Here are calculated values for 6 crystals with the Heusler structure that contain gold, covering density of states near the Fermi level, density, lattice parameter a and Fermi velocity, obtained with vdW-DF-cx using SIESTA 5.4.2.

| crystal | DOS within 0.2 eV of the Fermi level (states/eV per atom) | density (g/cm³) | a (Å) | mean Fermi velocity (×10⁵ m/s) |
|---|---|---|---|---|
| Cd2AgAu | 0.24 | 12.0 | 6.6470 | 14.9 |
| Zn2AgAu | 0.23 | 11.8 | 6.2620 | 14.7 |
| Li2AgAu | 0.26 | 8.8 | 6.2192 | 10.0 |
| InAuPd2 | 0.38 | 13.1 | 6.4379 | 9.2 |
| AuHgPd2 | 0.28 | 15.2 | 6.4331 | 7.9 |
| AuPd2Bi | 0.36 | 14.1 | 6.6247 | 7.9 |

On the whole, a higher density of states near the Fermi level goes along with a lower Fermi velocity in this set. This does not hold for InAuPd2 and AuHgPd2: the density of states near the Fermi level of InAuPd2 is higher (0.38 states/eV per atom compared with 0.28 states/eV per atom), but its Fermi velocity is higher, 9.2 ×10⁵ m/s against 7.9 ×10⁵ m/s. The 3 crystals that contain palladium have a mean Fermi velocity of 8.3 ×10⁵ m/s, against 13.2 ×10⁵ m/s for the rest.